# Results for point defects in crystals that contain germanium: maximum gap near the Fermi level, change in volume per atom and distance to the site's neighbours

Here we summarize r2SCAN+rVV10 calculations in VASP of the maximum gap near the Fermi level, change in volume per atom and distance to the site's neighbours for 9 point defects in crystals that contain germanium.

\begin{tabular}{lrrrrr}
\hline
crystal & crystal structure & defect & max. gap near the Fermi level (eV) & change in volume (\%) & mean distance to neighbours (Å) \\
\hline
GeSnSe2 & Pmn2\_1 & 25\% Bi & 0.30 & -0.778 & 2.8685 \\
Ge3F8 & P2\_1/c & 8.33\% P & 2.63 & 1.428 & 1.6198 \\
CdCu2GeS4 & Pmn2\_1 & 6.25\% Br & 0.56 & 2.341 & 2.6493 \\
Ge2Sb2Te5 & P-3m1 & 5\% Cl & 0.43 & -0.952 & 2.9733 \\
GeS & Pnma & Sn-doped, cell of 32 atoms & 1.30 & 1.100 & 2.6322 \\
Ge & diamond & Sn-doped, cell of 32 atoms & 0.32 & 1.491 & 2.5942 \\
GeSb2Te4 & R3m & Y-doped, cell of 28 atoms & 0.33 & 0.871 & 3.0636 \\
Ge4TeSeS2 & Pm & 25\% N & 0.66 & -4.184 & 1.9233 \\
Ge2SeS & Pm & 25\% As & 0.73 & -2.164 & 2.4963 \\
\hline
\end{tabular}

The maximum gap near the Fermi level spans from 0.30 eV for GeSnSe2 with 25% Bi to 2.63 eV for Ge3F8 with 8.33% P. On the whole, a larger maximum gap near the Fermi level goes with a smaller distance to the site's neighbours, but not in every case. One exception is CdCu2GeS4 with 6.25% Br, with a maximum gap near the Fermi level of 0.56 eV and a distance to the site's neighbours of 2.6493 Å, compared with Sn-doped Ge, with a maximum gap near the Fermi level of 0.32 eV and a distance to the site's neighbours of 2.5942 Å. Its maximum gap near the Fermi level is larger, but its distance to the site's neighbours is larger. A second exception is Sn-doped GeS against Ge4TeSeS2 with 25% N: Sn-doped GeS has the larger maximum gap near the Fermi level (1.30 eV against 0.66 eV), yet its distance to the site's neighbours of 2.6322 Å is larger than the 1.9233 Å of Ge4TeSeS2 with 25% N.